Calculated mean nearest-neighbour distance and surface energy of films that contain arsenic

The table below gives the mean nearest-neighbour distance and surface energy of 19 films that contain arsenic. All values were calculated with PET-OMAD-S in UPET 0.3.1.

```
crystal	crystal structure	film	mean nearest-neighbour distance (Å)	surface energy (J/m²)
Ba3LaAs2(100)	Immm	4.7 Å	3.1144	0.23
CuAsS(010)	Pnma	3.8 Å	2.1978	0.41
TiSnAs2Te2(100)	Imm2	5.5 Å	2.6794	0.41
In3SbAs2(100)	I-4m2	8.9 Å	2.6617	0.47
In3As2P(100)	Imm2	8.5 Å	2.5618	0.57
SrAu2As2(100)	P4/nmm	9.0 Å	2.6919	0.57
B6AsP2N3(10-10)	P31m	4.3 Å	1.6021	0.58
Al2SbAs(11-20)	R3m	10.5 Å	2.4970	0.62
AlGaInAs3(010)	Imm2	6.2 Å	2.4918	0.66
Ga3AlAs4(11-20)	R3m	8.0 Å	2.4383	0.67
AlAs(10-10)	wurtzite	10.4 Å	2.4233	0.69
BaPtAs(001)	P2_13	10.1 Å	2.6857	0.74
Al4SbAsP2(010)	Cm	10.1 Å	2.3954	0.74
SrPd2As2(100)	P4/nmm	8.8 Å	2.6153	0.75
CaZn2As2(10-11)	P-3m1	12.9 Å	2.5515	0.83
Al4GaAs2P3(100)	Imm2	7.9 Å	2.3570	0.88
Nb2AsP(100)	Imm2	10.0 Å	2.4922	2.49
TaNbAsP(010)	Imm2	6.8 Å	2.5046	2.55
Nb6AsP5(010)	Imm2	15.1 Å	2.4978	2.91
```

- The surface energy does not follow the mean nearest-neighbour distance in any clear way here.
- Averaged over the 3 crystals that contain niobium, the surface energy is 2.65 J/m². The remaining crystals give a mean of 0.61 J/m².
- No crystal in the table exceeds the surface energy of Nb6AsP5(010), which is 2.91 J/m², and none falls below that of Ba3LaAs2(100), which is 0.23 J/m².